Results for crystals of space group P-3m1: elastic constant C11, formation energy, Young's modulus and elastic constant C44

The table gives elastic constant C11, formation energy, Young's modulus and elastic constant C44 of 19 crystals of space group P-3m1. These are calculated values, obtained with PBE in the unnamed plane-wave code.

| crystal | C11 (GPa) | formation energy (eV/atom) | Young's modulus (GPa) | C44 (GPa) |
|---|---|---|---|---|
| NbMoN2 | 519.69 | −0.690 | 512.79 | 256.5 |
| NiPtSn2 | 157.46 | −0.427 | 122.34 | 66.3 |
| BaCaGa4P4 | 117.56 | −0.663 | 104.28 | 42.5 |
| Cs2RbGe3I9 | 31.23 | −0.939 | 26.11 | 12.9 |
| InAuSn2 | 63.95 | −0.081 | 31.36 | 12.9 |
| HfNbAlC | 302.82 | −0.643 | 270.39 | 120.0 |
| Ag3Br2Cl | 50.08 | −0.404 | 21.99 | 8.4 |
| BaCaSi4 | 124.65 | −0.359 | 85.97 | 42.1 |
| ScGaAu2O4 | 197.56 | −1.655 | 127.46 | 25.2 |
| Zn2PbSe2S | 91.30 | −0.429 | 65.70 | 29.1 |
| ScAlCu2O4 | 216.05 | −2.139 | 148.90 | 28.4 |
| Ba3ZrHf2O9 | 277.93 | −3.311 | 239.00 | 103.4 |
| ZrTi2Pb3O9 | 236.56 | −2.330 | 183.68 | 68.1 |
| Ag3Br2F | 59.49 | −0.563 | 20.20 | 10.3 |
| WMo3N4 | 611.79 | −0.321 | 532.51 | 209.0 |
| TiMo2N3 | 540.20 | −0.771 | 533.64 | 252.8 |
| Ti3Ta3Cu2Ru4 | 312.57 | −0.360 | 182.39 | 56.0 |
| CsScMo2O8 | 75.37 | −2.457 | 37.21 | 11.8 |
| AuPtSn2 | 116.93 | −0.364 | 69.87 | 30.1 |

Sorting by elastic constant C11 roughly sorts by Young's modulus too. A higher elastic constant C11 mostly means a higher Young's modulus. The trend fails for Ag3Br2F and Cs2RbGe3I9. Of the two, Ag3Br2F has the higher elastic constant C11, at 59.49 GPa against 31.23 GPa. Yet its Young's modulus of 20.20 GPa is lower than the 26.11 GPa of Cs2RbGe3I9. The same kind of exception occurs for Ti3Ta3Cu2Ru4 and Ba3ZrHf2O9. Ti3Ta3Cu2Ru4 has the higher elastic constant C11, 312.57 GPa compared with 277.93 GPa. Its Young's modulus, however, is lower, 182.39 GPa compared with 239.00 GPa.